Computed values for crystals of space group P-3m1: volume per atom and density

Calculations with PBEsol in VASP 6.6.1 give the volume per atom and density of the 10 crystals of space group P-3m1 listed in the table below. One column stands apart: the mean atomic mass is fixed by the formula and is not a result of the calculations.

| crystal | volume per atom (Å³) | mean atomic mass (u) | density (g/cm³) |
|---|---|---|---|
| Mg4CdSnO6 | 10.95 | 35.4 | 5.361 |
| Dy2O3 | 13.23 | 74.6 | 9.361 |
| ZnPtSi2 | 16.45 | 79.2 | 7.991 |
| Cd5HgS6 | 19.88 | 79.6 | 6.649 |
| In4NiCu7 | 14.35 | 80.2 | 9.283 |
| ZrHf2CN2 | 11.80 | 81.4 | 11.455 |
| CuAu2Cl3 | 18.01 | 94.0 | 8.666 |
| MnPd9Pt2 | 14.54 | 116.9 | 13.353 |
| CrW2 | 14.67 | 139.9 | 15.832 |
| Ag2Au3 | 19.12 | 161.3 | 14.010 |

The highest density in the table belongs to CrW2 (15.832 g/cm³), the lowest to Mg4CdSnO6 (5.361 g/cm³). Crystals with a higher mean atomic mass tend to have a higher density as well, though the rule is not without exceptions. Compare Cd5HgS6 with Dy2O3. The mean atomic mass is 79.6 u for Cd5HgS6 and 74.6 u for Dy2O3, so that of Cd5HgS6 is higher. Even so, the density of Cd5HgS6, 6.649 g/cm³, is lower than that of Dy2O3, 9.361 g/cm³. The lower density of Cd5HgS6 compared with Dy2O3 comes from the space its atoms occupy. The volume per atom is 19.88 Å³ for Cd5HgS6 and 13.23 Å³ for Dy2O3, and this outweighs the heavier atoms of Cd5HgS6, since density is mean atomic mass over volume per atom.